## Calculated densities for crystals that contain oxygen

For 7 crystals that contain oxygen, the densities were calculated with RPBE using GPAW 26.7.0. The results are collected in the following table. No calculation is involved in the mean atomic mass, which is fixed by the chemical formula.

```
crystal    structure  mean atomic mass (u)  density (g/cm³)
AlInO3           R3c                  38.0            5.813
Cd2TeO          P3m1                  92.1            5.809
Si2GeSnO8       Cmm2                  31.3            5.316
TiPb2O6         C222                  62.0            4.147
GeO2          P3_221                  34.9            3.821
TiO2          P3_121                  26.6            2.145
SiO2          C222_1                  20.0            2.061
```

In general, the mean atomic mass is higher where the density is higher. A counterexample is provided by AlInO3 and Cd2TeO. The former has the higher density, 5.813 g/cm³ as opposed to 5.809 g/cm³, but the lower mean atomic mass, 38.0 u as opposed to 92.1 u.